## Young's modulus, bulk modulus, longitudinal speed of sound and Debye temperature of crystals of space group P-43m

The table below covers 18 crystals of space group P-43m and gives the Young's modulus, bulk modulus, longitudinal speed of sound and Debye temperature of each. MACE-MPA-0 calculations in MACE supply every value.

| crystal | Young's modulus (GPa) | bulk modulus (GPa) | longitudinal speed of sound (km/s) | elastic Debye temperature (K) |
|---|---|---|---|---|
| Ni4N | 42.8 | 169.43 | 4.869 | 211.4 |
| Nb2Cd3As4 | 46.4 | 58.83 | 3.644 | 191.5 |
| Ga3InSb4 | 59.5 | 47.20 | 3.811 | 218.2 |
| Ga4Sb3As | 67.1 | 49.65 | 4.007 | 243.0 |
| Ga4Sb3P | 71.6 | 53.41 | 4.203 | 257.3 |
| Zn4SeS3 | 77.7 | 67.13 | 4.980 | 316.7 |
| Sn5C3 | 85.2 | 103.13 | 4.750 | 271.1 |
| Li4Zn4As3P | 90.1 | 63.16 | 5.045 | 366.4 |
| Mg3CdO4 | 96.5 | 94.12 | 6.052 | 430.4 |
| Si5Ge3 | 111.5 | 77.28 | 6.259 | 425.2 |
| Ta4Fe4Bi3Sb | 133.2 | 190.43 | 4.379 | 245.8 |
| GdY3Ni4Sb4 | 138.6 | 96.53 | 4.822 | 325.5 |
| AlB3P4 | 140.6 | 110.94 | 8.027 | 612.4 |
| Ti4Pt4SiGe3 | 153.4 | 166.12 | 5.050 | 314.2 |
| Ti5V3Cr16 | 157.4 | 184.88 | 6.394 | 426.1 |
| Ti4Pt4Si3Ge | 163.4 | 173.64 | 5.319 | 335.8 |
| Mg4VN4 | 195.2 | 127.69 | 8.708 | 723.9 |
| Nb4Co4SiGe3 | 211.7 | 195.53 | 6.328 | 434.5 |

Nb4Co4SiGe3 has the highest Young's modulus in the table, at 211.7 GPa, and Ni4N has the lowest, at 42.8 GPa. The data show a tendency for the Debye temperature to follow the Young's modulus, so crystals with a higher Young's modulus mostly show a higher Debye temperature. Ti4Pt4SiGe3 breaks the pattern relative to Mg3CdO4. Its Young's modulus is higher (153.4 GPa against 96.5 GPa), while its Debye temperature is lower (314.2 K against 430.4 K). Ta4Fe4Bi3Sb and Zn4SeS3 give another counterexample. Compared with Zn4SeS3, Ta4Fe4Bi3Sb shows a higher Young's modulus (133.2 GPa versus 77.7 GPa) together with a lower Debye temperature (245.8 K versus 316.7 K). GdY3Ni4Sb4 and AlB3P4 have nearly the same Young's modulus (138.6 GPa and 140.6 GPa) but clearly different Debye temperatures (325.5 K and 612.4 K).